The table below lists the ionisation energy, electron affinity and band gap of 8 films that contain chlorine, as calculated with HSE06 in VASP. The structures used here were relaxed beforehand with LDA.

```
crystal           crystal structure                     film  ionisation energy (eV)  electron affinity (eV)  band gap (eV)
CsCuGeCl6(111)                    –  11 Å, Cu at the surface                     7.5                     6.3           1.23
CsLiGeCl6(111)                    –  11 Å, Li at the surface                     8.7                     5.4           3.30
CsAgGeCl6(111)                    –  11 Å, Ag at the surface                     8.1                     5.3           2.84
Os2P2NCl(010)                    Pc                    5.6 Å                     5.4                     4.7           0.76
Cs2GeCl6(111)                     –  11 Å, Cs at the surface                     7.5                     3.8           3.66
BaBiClO2(100)                  Cmcm                    5.8 Å                     7.0                     3.3           3.72
Li5Br2Cl3(11-20)               R-3m                    3.6 Å                     7.5                     1.6           5.93
K2BrCl(11-20)                  R-3m                    8.8 Å                     6.5                     1.2           5.30
```

The table shows a tendency for the band gap to decrease as the electron affinity increases, though not without exceptions. One departure from the trend concerns CsLiGeCl6(111) and Os2P2NCl(010). With an electron affinity of 5.4 eV, CsLiGeCl6(111) lies above Os2P2NCl(010) at 4.7 eV, but its band gap, 3.30 eV, is larger than that of Os2P2NCl(010), 0.76 eV. Among all entries, the band gap is largest for Li5Br2Cl3(11-20), with 5.93 eV, and smallest for Os2P2NCl(010), with 0.76 eV.